This table collects calculated minimum optical phonon frequency, maximum zone-centre phonon frequency without LO shift, density and mean nearest-neighbour distance for 12 crystals of space group Pmm2. The method throughout is PET-OMat-S, and the program is UPET.

```
crystal      min. optical phonon at Γ (cm⁻¹)  max. phonon at Γ, no LO shift (cm⁻¹)  density (g/cm³)  mean nearest-neighbour distance (Å)
Nb3Al3Ru2                                 43                                   336              7.3                                 2.68
Ni2Cu3AgSn2                               78                                   206              9.2                                 2.67
Ti2TaWSi4                                 88                                   410              7.8                                 2.62
Co2Ni3PdRu2                              117                                   234             10.2                                 2.55
ZrTiV2Si4                                 74                                   404              4.9                                 2.54
FeNi2Pd                                  118                                   258              9.5                                 2.53
Fe2CoCu3Pt2                               93                                   241             12.1                                 2.52
Pd2SiGe                                   54                                   306              7.7                                 2.51
Co7IrSi4                                -123                                   433              8.8                                 2.33
ZrTiMo2N4                               -162                                   615              7.7                                 2.16
Zr2HfVO8                                -102                                   663              6.8                                 2.04
WMoO6                                   -280                                   916              5.4                                 1.85
```

Among these crystals the minimum optical phonon frequency is highest for FeNi2Pd and lowest for WMoO6, with values of 118 cm⁻¹ and -280 cm⁻¹. As a rule, crystals with a higher maximum zone-centre phonon frequency without LO shift have a lower minimum optical phonon frequency, though the tendency is not strict. One exception is Ti2TaWSi4. Its maximum zone-centre phonon frequency without LO shift is higher than that of Pd2SiGe (410 cm⁻¹ against 306 cm⁻¹), yet its minimum optical phonon frequency is higher (88 cm⁻¹ against 54 cm⁻¹). The 3 crystals that contain nickel have a mean minimum optical phonon frequency of 104 cm⁻¹. For the others the mean is -35 cm⁻¹. The frequencies in this table follow the common convention that imaginary values are printed with a minus sign. Whenever one appears, the structure it belongs to is not stable in this form.